Calculated change in volume per atom and distance to the site's neighbours for a set of point defects in crystals that contain molybdenum

The table lists change in volume per atom and distance to the site's neighbours for 15 point defects in crystals that contain molybdenum, calculated at the MACE-MPA-0 level with MACE.

```
crystal,crystal structure,defect,change in volume (%),mean distance to neighbours (Å)
WMoB4,R3m,25% C,-4.7,1.66
Hf2Mo2C3,R3m,"Fe-doped, cell of 28 atoms",-1.1,2.04
Na2MoO4,spinel,"V-doped, cell of 56 atoms",-1.1,1.76
MoB2,P6_3/mmc,"N-doped, cell of 48 atoms",-0.4,1.73
CrMoC2,P6_3/mmc,"Cu-doped, cell of 32 atoms",0.2,2.15
Re2MoO9,Cmmm,"N-doped, cell of 24 atoms",0.5,1.86
WMo3N4,P-3m1,"Ta-doped, cell of 32 atoms",0.7,2.23
W3Mo2,Fmmm,16.7% Nb,1.3,2.77
MoP,WC type,"Te-doped, cell of 36 atoms",1.4,2.56
NbMoN2,P-6m2,"Sb-doped, cell of 36 atoms",1.4,2.21
MgMnMo2N4,P-3m1,"Cd-doped, cell of 32 atoms",1.6,2.30
Ta3Mo3N4,P4mm,6.25% P,1.8,2.38
Ta2WMoP4,Cm,25% As,2.8,2.54
Ga2MoO6,P4_2/mnm,"Hg-doped, cell of 36 atoms",3.3,2.22
MoP2,Cmc2_1,25% Ag,5.7,2.64
```

- Crystals with a larger change in volume per atom mostly have a larger distance to the site's neighbours as well.
- One departure: Hg-doped Ga2MoO6 exceeds W3Mo2 with 16.7% Nb in change in volume per atom (3.3 % against 1.3 %), while its distance to the site's neighbours of 2.22 Å is smaller than the 2.77 Å of W3Mo2 with 16.7% Nb.
- The 3 crystals that contain phosphorus have a mean change in volume per atom of 3.3 %, against 0.3 % for the rest.